This table holds the net spin moments per atom that I calculated for 13 crystals that contain europium. The calculations were done with PBEsol in FLEUR. The crystal structures were relaxed beforehand with PBE. I derived the mean atomic mass from each formula. It is not a calculated result.

```
crystal,structure,net moment per atom (μB),mean atomic mass (u)
EuCd2As2,P-3m1,1.394,105
SrEu3O4,Pm-3m,2.606,76
EuAl9Co2,P6/mmm,0.581,43
NaEuCd2,P4/mmm,1.806,100
NaEuTl2,P4/mmm,1.777,146
EuTe,rock salt,3.490,140
EuO,rock salt,3.458,84
EuS,rock salt,3.470,92
Eu2TeSe,R-3m,3.493,128
EuAl2Ga2,I4/mmm,1.396,69
EuZnAlP2,P2/m,1.397,61
EuAl4,I4/mmm,1.389,52
EuSnN2,P3m1,1.649,75
```

The largest value of net spin moment per atom in this set, 3.493 μB, is that of Eu2TeSe. The smallest, 0.581 μB, is that of EuAl9Co2. As a rule, the mean atomic mass is higher where the net spin moment per atom is larger, though not in every case.

This does not hold for SrEu3O4 and EuCd2As2. Although SrEu3O4 has the larger net spin moment per atom (2.606 μB against 1.394 μB), its mean atomic mass of 76 u is lower than that of EuCd2As2, 105 u. EuCd2As2 and EuAl4 have nearly the same net spin moment per atom (1.394 μB and 1.389 μB), but clearly different mean atomic masses: 105 u and 52 u. For the 4 crystals that contain aluminium, the net spin moment per atom averages 1.191 μB. For all other crystals in the table it averages 2.571 μB.